For 15 crystals that contain copper, the following table gives the transverse speed of sound, volume per atom, maximum zone-centre phonon frequency without LO shift and Young's modulus as calculated with SevenNet-0 in SevenNet.

| crystal | transverse speed of sound (km/s) | volume per atom (Å³) | max. phonon at Γ, no LO shift (cm⁻¹) | Young's modulus (GPa) |
|---|---|---|---|---|
| CdCuW2O8 (P2) | 2.01 | 12.585 | 850.48 | 79.4 |
| ScInCu2O4 (P312) | 2.45 | 13.676 | 705.92 | 88.6 |
| Sr2CuAsO6 (Fm-3m) | 2.99 | 11.775 | 656.18 | 135.4 |
| NdCuO3 (cubic perovskite) | 3.30 | 11.272 | 586.53 | 215.7 |
| Al2CuIr (P3m1) | 1.96 | 14.414 | 417.20 | 93.4 |
| LiNi3Cu3Sn (Amm2) | 2.14 | 12.499 | 369.45 | 102.8 |
| Fe2Co5Cu3 (P3m1) | 2.15 | 11.267 | 323.56 | 109.0 |
| Mg4CuS5 (I4/mmm) | 3.28 | 17.223 | 297.39 | 86.2 |
| Co2CuPd (P4mm) | 2.32 | 12.295 | 240.56 | 139.9 |
| Mg4CuSe5 (I4/mmm) | 2.51 | 20.360 | 236.12 | 73.9 |
| Co3Cu3Sn2 (Pmm2) | 1.81 | 13.504 | 217.50 | 84.5 |
| InCuAgRh (Pmmm) | 1.73 | 16.225 | 187.08 | 83.0 |
| NiCuPdSb (Pmmm) | 1.36 | 14.894 | 180.52 | 51.8 |
| CoCuAuPt (Pmm2) | 1.54 | 14.387 | 168.93 | 98.2 |
| In2CuAg4Pd (Pmm2) | 1.29 | 17.720 | 155.73 | 46.0 |

CdCuW2O8 has the highest maximum zone-centre phonon frequency without LO shift in the table, 850.48 cm⁻¹, and In2CuAg4Pd has the lowest, 155.73 cm⁻¹. Where the transverse speed of sound is higher, the maximum zone-centre phonon frequency without LO shift is mostly higher too. An exception is Mg4CuS5: its transverse speed of sound of 3.28 km/s is higher than that of CdCuW2O8 (2.01 km/s), while its maximum zone-centre phonon frequency without LO shift of 297.39 cm⁻¹ is lower than that of CdCuW2O8 (850.48 cm⁻¹).